Table of films with (001) faces that contain silicon with their work function and density of states near the Fermi level

I calculated the work function and density of states near the Fermi level for 10 films with (001) faces that contain silicon with LDA, using VASP, and put the results in the table below. The structures themselves come from an earlier relaxation with PBEsol, not with the method used here.

```
crystal,crystal structure,film,work function (eV),DOS within 0.2 eV of the Fermi level (states/eV per atom)
Zr2Ti3Si10(001),–,"11 Å, Zr at the surface",3.564,0.475
Ti3V2Si10(001),–,"11 Å, V at the surface",4.316,0.612
Ta3Si4Ge2(001),C222,19.9 Å,4.468,0.533
NiPdSi2(001),P2_1/m,11.7 Å,4.768,0.413
CaSi(001),Cmcm,7.7 Å,3.670,0.508
NbWSi(001),–,"10 Å, Si at the surface",4.735,0.638
TiSiGe(001),C2/c,6.5 Å,4.204,0.971
ZrSi(001),Pnma,10.6 Å,4.106,0.698
TiW2Si2Ge(001),–,"12 Å, Ti at the surface",3.575,0.727
Co2PdRuSi4(001),–,"9 Å, Pd at the surface",4.847,0.637
```

The largest work function here belongs to Co2PdRuSi4(001), at 4.847 eV. The smallest work function belongs to Zr2Ti3Si10(001), at 3.564 eV. In this set, knowing the work function doesn't tell you much about the density of states near the Fermi level.